# Results for crystals that contain nickel: density of states near the Fermi level, formation energy and degree of spin polarisation near the Fermi level

For 10 crystals that contain nickel we compute the density of states near the Fermi level, formation energy and degree of spin polarisation near the Fermi level with PBEsol in VASP. The table gives the values.

\begin{tabular}{lrrrr}
\hline
crystal & structure & DOS within 0.2 eV of the Fermi level (states/eV per atom) & formation energy (eV/atom) & degree of spin polarisation (\%) \\
\hline
Fe2Ni3Ru3 & Pmmm & 1.112 & 0.105 & 1 \\
Mn2ZnNi4Ge & C2/m & 0.484 & -0.217 & 1 \\
MnFeNi4Pd2 & P4/mmm & 0.724 & -0.074 & 39 \\
Al5Ni2AgRu & Pmm2 & 0.655 & -0.033 & 12 \\
Al3CoNiPt & Amm2 & 0.537 & -0.728 & 15 \\
Co2NiPd2 & R3m & 1.184 & 0.077 & 60 \\
Ni3Pd2 & Immm & 1.618 & 0.049 & 78 \\
FeNi2Pt2 & R-3m & 1.151 & 0.009 & 47 \\
Mn2CoNi4Pt & Pmm2 & 1.185 & -0.102 & 25 \\
Al4CoNi3 & Im-3m & 0.571 & -0.654 & 18 \\
\hline
\end{tabular}

Close values of the density of states near the Fermi level (1.184 states/eV per atom for Co2NiPd2, 1.185 states/eV per atom for Mn2CoNi4Pt) do not bring close values of the degree of spin polarisation near the Fermi level, which are 60 % and 25 %. The table shows a tendency for the degree of spin polarisation near the Fermi level to increase with the density of states near the Fermi level. A case that does not fit is the comparison of Fe2Ni3Ru3 (density of states near the Fermi level 1.112 states/eV per atom, degree of spin polarisation near the Fermi level 1 %) with Al4CoNi3 (density of states near the Fermi level 0.571 states/eV per atom, degree of spin polarisation near the Fermi level 18 %), where the higher density of states near the Fermi level is accompanied by a lower degree of spin polarisation near the Fermi level. Mn2CoNi4Pt and FeNi2Pt2 also depart from the tendency. Mn2CoNi4Pt has the higher density of states near the Fermi level of the two, at 1.185 states/eV per atom against 1.151 states/eV per atom, yet its degree of spin polarisation near the Fermi level of 25 % is lower than the 47 % of FeNi2Pt2. Whether each crystal can be made lies outside what these calculations show, and some exist only on paper.